The values in the following table are the outward shift of the neighbours, defect formation energy and maximum shift of a host atom of 12 point defects in crystals that contain calcium. I obtained them from SevenNet-0 calculations carried out in SevenNet.

| crystal | crystal structure | defect | mean outward shift of neighbours (Å) | defect formation energy (eV) | max. shift of a host atom (Å) |
|---|---|---|---|---|---|
| CaNi2Si2 | I4/mmm | Ca vacancy, cell of 24 atoms | -0.001 | 2.913 | 0.024 |
| CaMn2Te3 | P-3m1 | Ca vacancy, cell of 23 atoms | 0.006 | 2.382 | 0.030 |
| SrCa3 | Cu3Au type | Sr vacancy, cell of 31 atoms | -0.041 | 0.530 | 0.041 |
| CaGa2S4 | Cccm | Ga-on-Ca antisite, cell of 28 atoms | 0.056 | 4.436 | 0.064 |
| CaMgHf2P4 | P4/mmm | Mg vacancy, cell of 31 atoms | -0.009 | 2.339 | 0.099 |
| K2CaC2O6 | R-3m | K vacancy, cell of 32 atoms | 0.102 | 3.271 | 0.286 |
| Ca3PbF8 | Pm-3m | F vacancy, cell of 23 atoms | -0.059 | 5.151 | 0.295 |
| SrCaF4 | P4/mmm | Ca vacancy, cell of 47 atoms | 0.319 | 11.964 | 0.324 |
| Ba3CaH8 | Pm-3m | Ba vacancy, cell of 47 atoms | 0.292 | 4.223 | 0.327 |
| CaAl9CoAu | P-6m2 | Al vacancy (2-fold site), cell of 23 atoms | -0.058 | 0.795 | 0.361 |
| CaF2 | Pnma | Ca vacancy, cell of 23 atoms | 0.177 | 1.346 | 0.396 |
| BaCaTi2O6 | Amm2 | Ti vacancy, cell of 29 atoms | -0.132 | 11.601 | 1.523 |

The defect formation energy ranges from 0.530 eV for the Sr vacancy in SrCa3 to 11.964 eV for the Ca vacancy in SrCaF4. I find no clear connection between maximum shift of a host atom and defect formation energy among these crystals. The Ca vacancy in SrCaF4 and the Ba vacancy in Ba3CaH8 have nearly the same maximum shift of a host atom, 0.324 Å and 0.327 Å, but clearly different defect formation energies: 11.964 eV and 4.223 eV. The defects are neutral, and their energies are for atoms exchanged with the pure elements.